## Calculated band gap, electron affinity and ionisation energy of films that contain cadmium

The table below lists the band gap, electron affinity and ionisation energy of 11 films that contain cadmium, calculated with r2SCAN in the unnamed code. Before these calculations, the structures had been relaxed with PBE.

<table>
<tr><th>crystal</th><th>crystal structure</th><th>film</th><th>band gap (eV)</th><th>electron affinity (eV)</th><th>ionisation energy (eV)</th></tr>
<tr><td>V2Cd2O7(110)</td><td>C2/m</td><td>5.5 Å</td><td>2.938</td><td>4.65</td><td>7.58</td></tr>
<tr><td>Cd6TeSe2S3(10-10)</td><td>P31m</td><td>6.5 Å</td><td>2.165</td><td>3.87</td><td>6.04</td></tr>
<tr><td>ZnCd4Te5(100)</td><td>Imm2</td><td>9.2 Å</td><td>1.855</td><td>3.72</td><td>5.57</td></tr>
<tr><td>MgZn3CdGeO6(10-10)</td><td>–</td><td>10 Å, Ge at the surface</td><td>1.631</td><td>4.27</td><td>5.90</td></tr>
<tr><td>MgCd3O4(010)</td><td>Cm</td><td>5.3 Å</td><td>1.553</td><td>4.33</td><td>5.88</td></tr>
<tr><td>ZrCdSeC(11-20)</td><td>P3m1</td><td>4.0 Å</td><td>1.456</td><td>2.78</td><td>4.24</td></tr>
<tr><td>MgZnCdO3(11-20)</td><td>P3m1</td><td>7.8 Å</td><td>1.358</td><td>4.63</td><td>5.99</td></tr>
<tr><td>Cd2HgTe2Se(010)</td><td>Imm2</td><td>9.2 Å</td><td>1.273</td><td>4.22</td><td>5.49</td></tr>
<tr><td>CdHgTeSe(11-20)</td><td>P3m1</td><td>11.4 Å</td><td>1.147</td><td>4.32</td><td>5.47</td></tr>
<tr><td>Cd3TeS2(11-20)</td><td>P-3m1</td><td>8.0 Å</td><td>0.674</td><td>4.59</td><td>5.27</td></tr>
<tr><td>CdPbTe2(10-10)</td><td>R-3m</td><td>3.9 Å</td><td>0.350</td><td>4.00</td><td>4.35</td></tr>
</table>

The band gap and the ionisation energy broadly follow each other in this table: where one is larger, the other is mostly higher. An example that does not fit is ZnCd4Te5(100), whose band gap (1.855 eV) is larger than that of MgZnCdO3(11-20) (1.358 eV), although its ionisation energy (5.57 eV) is lower than that of MgZnCdO3(11-20) (5.99 eV).